### Calculated transverse speed of sound, mean nearest-neighbour distance, Young's modulus and longitudinal speed of sound for crystals of three elements

The following table gives calculated values of transverse speed of sound, mean nearest-neighbour distance, Young's modulus and longitudinal speed of sound for 12 crystals of three elements. All calculations used PET-MAD-S 1.6 and were run in UPET 0.3.1.

| crystal | transverse speed of sound (km/s) | mean nearest-neighbour distance (Å) | Young's modulus (GPa) | longitudinal speed of sound (km/s) |
|---|---|---|---|---|
| Al4GaN5 (R-3m) | 6.240 | 2.029 | 450.2 | 10.089 |
| V2Si3Ge (Amm2) | 4.923 | 2.557 | 319.4 | 7.893 |
| TiInN2 (P4/mmm) | 4.114 | 2.220 | 304.3 | 7.292 |
| ThY3N4 (Pm-3m) | 3.762 | 2.489 | 255.6 | 6.200 |
| Si6Ge5C (P31m) | 3.965 | 2.184 | 152.9 | 6.673 |
| ThSc3As4 (Pm-3m) | 3.146 | 2.843 | 147.8 | 5.381 |
| Al3GaP4 (Pm) | 4.176 | 2.367 | 121.2 | 7.246 |
| Zn4WO7 (F-43m) | 2.444 | 1.915 | 99.2 | 5.812 |
| Li2ZnAl (F-43m) | 3.780 | 2.675 | 96.4 | 5.781 |
| HgPdP4 (Pc) | 2.075 | 2.287 | 74.4 | 4.193 |
| Na2HF (P4/mmm) | 3.608 | 2.323 | 66.7 | 5.755 |
| LiBiF6 (R-3) | 2.021 | 2.012 | 47.5 | 3.071 |

Of all entries, ThSc3As4 has the largest mean nearest-neighbour distance (2.843 Å) and Zn4WO7 the smallest (1.915 Å). Within this set, the mean nearest-neighbour distance does not follow the transverse speed of sound in any clear way.